The table below lists the surface energy and mean nearest-neighbour distance of 10 films that contain tungsten, all calculated with PET-OMat-S in UPET 0.3.1.

| crystal | crystal structure | film | surface energy (J/m²) | mean nearest-neighbour distance (Å) |
|---|---|---|---|---|
| NbW2Mo3(010) | Cmm2 | 9.0 Å | 2.824 | 2.69 |
| WN(10-10) | NiAs type | 7.3 Å | 2.054 | 2.14 |
| HfNbW2C3(11-20) | R3m | 4.7 Å | 2.768 | 2.08 |
| Zr3Ru2WSi3(010) | Amm2 | 5.9 Å | 2.256 | 2.57 |
| TaWN2(11-20) | P3m1 | 7.6 Å | 1.081 | 2.00 |
| VWO4(100) | Cmmm | 10.0 Å | 1.819 | 1.94 |
| WMo5(100) | P2/m | 8.1 Å | 3.102 | 2.59 |
| WO3(100) | P4/ncc | 13.2 Å | 0.940 | 1.87 |
| TaW(100) | Cmmm | 4.8 Å | 3.189 | 2.68 |
| TaWMo(11-20) | P3m1 | 11.3 Å | 2.841 | 2.68 |

Of all the crystals listed, NbW2Mo3(010) has the largest mean nearest-neighbour distance (2.69 Å) and WO3(100) the smallest mean nearest-neighbour distance (1.87 Å). In most rows, surface energy and mean nearest-neighbour distance move together: a higher surface energy usually comes with a larger mean nearest-neighbour distance. The rule does not hold for every pair. WMo5(100) has a higher surface energy than NbW2Mo3(010) (3.102 J/m² against 2.824 J/m²), yet a smaller mean nearest-neighbour distance (2.59 Å against 2.69 Å).